Computed ionisation energy and electron affinity of some films with (001) faces

Calculations with PBE in CP2K give the ionisation energy and electron affinity of the 14 films with (001) faces collected in the table. Before these calculations, the structures were relaxed with PBEsol.

\begin{tabular}{lrrrr}
\hline
crystal & crystal structure & film & ionisation energy (eV) & electron affinity (eV) \\
\hline
RbCl(001) & rock salt & 6.5 Å & 5.955 & 1.17 \\
Ba2SnO4(001) & – & 13 Å, Ba at the surface & 3.622 & 1.23 \\
SnF2(001) & P4\_12\_12 & 8.2 Å & 5.800 & 2.06 \\
TaAlO4(001) & C2/m & 6.2 Å & 6.806 & 2.38 \\
LiAlO2(001) & P4\_12\_12 & 6.3 Å & 6.437 & 2.58 \\
YSc2N3(001) & Immm & 9.8 Å & 3.605 & 3.46 \\
ScN(001) & rock salt & 8.9 Å & 3.531 & 3.48 \\
Si(001) & diamond & 10.9 Å, H-capped & 5.025 & 3.78 \\
TaNO(001) & C2/m & 6.4 Å & 6.062 & 4.07 \\
LiScTe4(001) & P2\_1/c & 3.5 Å & 4.707 & 4.56 \\
IrAs2(001) & P2\_1/c & 5.7 Å & 4.779 & 4.76 \\
AgP2(001) & P2\_1/c & 7.1 Å & 5.124 & 5.06 \\
SnS2(001) & Fd-3m & 10.4 Å & 6.028 & 5.14 \\
ZnSn2O5(001) & Cmcm & 5.1 Å & 6.016 & 5.97 \\
\hline
\end{tabular}

The ionisation energy ranges from 3.531 eV for ScN(001) to 6.806 eV for TaAlO4(001). Ordering the crystals by electron affinity does not bring any evident order to their ionisation energy. If we separate the 3 crystals that contain scandium from the rest, we find a mean ionisation energy of 3.948 eV for them and of 5.605 eV for the others.